Calculated longitudinal speed of sound, volume per atom and transverse speed of sound across crystals that contain indium

This table gives the longitudinal speed of sound, volume per atom and transverse speed of sound of 8 crystals that contain indium. Every value was computed with PET-OMAD-S using UPET 0.3.1.

```
crystal        structure  longitudinal speed of sound (km/s)  volume per atom (Å³)  transverse speed of sound (km/s)
Y2Sc6AlInN10          P1                               8.189                11.687                              4.89
Sc3In2N5            Immm                               7.433                11.713                              4.29
ScInN2              C2/m                               7.067                11.875                              4.10
Ga2InCu3O6          C2/m                               5.900                11.763                              2.89
Ga3InAsN3           P3m1                               5.427                14.877                              2.78
Ga3InAs4           P-43m                               4.369                24.064                              2.46
Al3In         Cu3Au type                               4.479                18.623                              1.96
Li2In2Te3S            C2                               3.082                29.509                              1.61
```

- Sorting by volume per atom shows a tendency: the larger the volume per atom, the lower the longitudinal speed of sound, with some departures.
- ScInN2 and Ga2InCu3O6 run against this tendency: ScInN2 has the larger volume per atom of the two (11.875 Å³ against 11.763 Å³), yet its longitudinal speed of sound is higher (7.067 km/s against 5.900 km/s).
- Li2In2Te3S has the largest volume per atom in the table, at 29.509 Å³, and Y2Sc6AlInN10 the smallest, at 11.687 Å³.
- Close in volume per atom, at 11.687 Å³ and 11.763 Å³, the crystals Y2Sc6AlInN10 and Ga2InCu3O6 still differ markedly in longitudinal speed of sound, with 8.189 km/s and 5.900 km/s.
- Splitting the table, the 4 crystals that contain nitrogen average 12.538 Å³ in volume per atom, while the others average 20.990 Å³.